Table of quasiparticle mass enhancement and Sommerfeld coefficient for crystals of the CsCl type

Listed here are quasiparticle mass enhancement and Sommerfeld coefficient for 8 crystals of the CsCl type. They were obtained from calculations with w2dynamics at the PBEsol+DMFT level. Geometry relaxation had been carried out with r2SCAN and was not repeated here. DMFT describes the paramagnet at 600 K. The mean atomic mass is not a calculated quantity. It follows directly from the chemical formula.

```
crystal	mean atomic mass (u)	mass enhancement	Sommerfeld coefficient γ (mJ/(K²·mol of atoms))
MnSi	41.51	1.4	3.1
VMo	73.45	1.2	1.7
VRe	118.58	1.1	1.4
TiIr	120.04	1.1	4.7
CoW	121.39	1.9	8.7
TiAu	122.42	1.5	7.0
NiPt	126.89	1.5	7.6
TaPd	143.69	1.0	2.8
```

The largest quasiparticle mass enhancement in the table belongs to CoW (1.9), the smallest to TaPd (1.0). There is a tendency for the Sommerfeld coefficient to be larger in crystals whose quasiparticle mass enhancement is larger, with some exceptions. A counterexample is VMo against TiIr: its quasiparticle mass enhancement is larger (1.2 against 1.1), but its Sommerfeld coefficient of 1.7 mJ/(K²·mol of atoms) is smaller than the 4.7 mJ/(K²·mol of atoms) of TiIr.